Density of states near the Fermi level, mean nearest-neighbour distance and surface energy in films with (111) faces

For 17 films with (111) faces I give here the density of states near the Fermi level, mean nearest-neighbour distance and surface energy. The values come from my own calculations with PBEsol, run in the unnamed plane-wave code.

| crystal | crystal structure | film | DOS within 0.2 eV of the Fermi level (states/eV per atom) | mean nearest-neighbour distance (Å) | surface energy (J/m²) |
|---|---|---|---|---|---|
| Co(111) | Fd-3m | 9.4 Å | 1.17 | 2.35 | 2.81 |
| Sc6In2O(111) | Fm-3m | 15.4 Å | 1.20 | 2.40 | 1.39 |
| Ni3Cu(111) | Cu3Au type | 8.1 Å | 1.36 | 2.43 | 2.15 |
| V(111) | bcc | 16.2 Å | 1.64 | 2.45 | 3.00 |
| TiCo3(111) | Cu3Au type | 6.1 Å | 1.11 | 2.47 | 2.65 |
| VIr3(111) | Cu3Au type | 4.4 Å | 1.26 | 2.49 | 2.77 |
| Mo(111) | bcc | 6.3 Å | 1.06 | 2.59 | 3.50 |
| PdRu3(111) | Cu3Au type | 17.5 Å | 1.23 | 2.63 | 2.40 |
| TiPt3(111) | Cu3Au type | 11.3 Å | 0.47 | 2.66 | 2.02 |
| TiGa3(111) | Cu3Au type | 4.5 Å | 0.85 | 2.67 | 1.06 |
| HfRh3(111) | Cu3Au type | 11.2 Å | 1.04 | 2.70 | 2.45 |
| Rb2OsBr6(111) | Fm-3m | 11.9 Å | 0.59 | 2.72 | 0.08 |
| Rb2SbCl6(111) | Fm-3m | 17.5 Å | 0.37 | 2.73 | 0.06 |
| AuSn2(111) | fluorite | 7.7 Å | 0.44 | 2.85 | 0.45 |
| ScAl3(111) | Cu3Au type | 14.1 Å | 0.41 | 2.85 | 1.37 |
| Sn(111) | fcc | 5.6 Å | 0.40 | 3.19 | 0.32 |
| YSn3(111) | Cu3Au type | 5.4 Å | 0.56 | 3.25 | 0.64 |

I find the largest mean nearest-neighbour distance for YSn3(111) and the smallest for Co(111), at 3.25 Å and 2.35 Å respectively. I see a general tendency for the density of states near the Fermi level to be lower in crystals whose mean nearest-neighbour distance is larger. The tendency does not hold for YSn3(111) and Rb2SbCl6(111): with 3.25 Å the mean nearest-neighbour distance of YSn3(111) is larger than the 2.73 Å of Rb2SbCl6(111), while the density of states near the Fermi level of YSn3(111), 0.56 states/eV per atom, is higher than that of Rb2SbCl6(111), 0.37 states/eV per atom. V(111) and TiCo3(111) have nearly the same mean nearest-neighbour distance, 2.45 Å and 2.47 Å, but clearly different densities of states near the Fermi level: 1.64 states/eV per atom and 1.11 states/eV per atom.